The calculations used r2SCAN in GPAW 26.7.0 and cover 13 single layers. For each, the table gives the effective electron mass and band gap. The geometries come from an earlier relaxation with PBEsol.

| crystal | electron mass (mₑ) | band gap (eV) |
|---|---|---|
| SrIBr | 0.7 | 5.009 |
| BaIBr | 0.8 | 4.970 |
| ZnSiCl6 | 2.6 | 4.399 |
| LiBiCl4 | 0.5 | 3.283 |
| NaBiCl4 | 0.6 | 3.211 |
| PbIBr | 0.3 | 3.128 |
| SnIBr | 0.3 | 2.523 |
| InI | 0.2 | 2.309 |
| ZnPbCl6 | 1.7 | 2.139 |
| HgSbSe2S | 0.2 | 1.107 |
| BaSb2Te4 | 0.1 | 1.090 |
| PbSb2Te4 | 0.1 | 1.001 |
| SnSb2Te4 | 0.1 | 0.758 |

On the whole, the band gap and the effective electron mass rise together, with a larger band gap mostly matching a larger effective electron mass. A departure from this pattern appears for LiBiCl4 and ZnPbCl6. The band gap is larger for LiBiCl4 (3.283 eV) than for ZnPbCl6 (2.139 eV), yet the effective electron mass is smaller for LiBiCl4 (0.5 mₑ) than for ZnPbCl6 (1.7 mₑ). SrIBr and ZnSiCl6 likewise run against the tendency. With 5.009 eV, SrIBr has a larger band gap than ZnSiCl6, which has 4.399 eV. Nevertheless, the effective electron mass of SrIBr is smaller: 0.7 mₑ versus 2.6 mₑ. The 4 crystals that contain chlorine have a mean effective electron mass of 1.4 mₑ, compared with 0.3 mₑ for the others.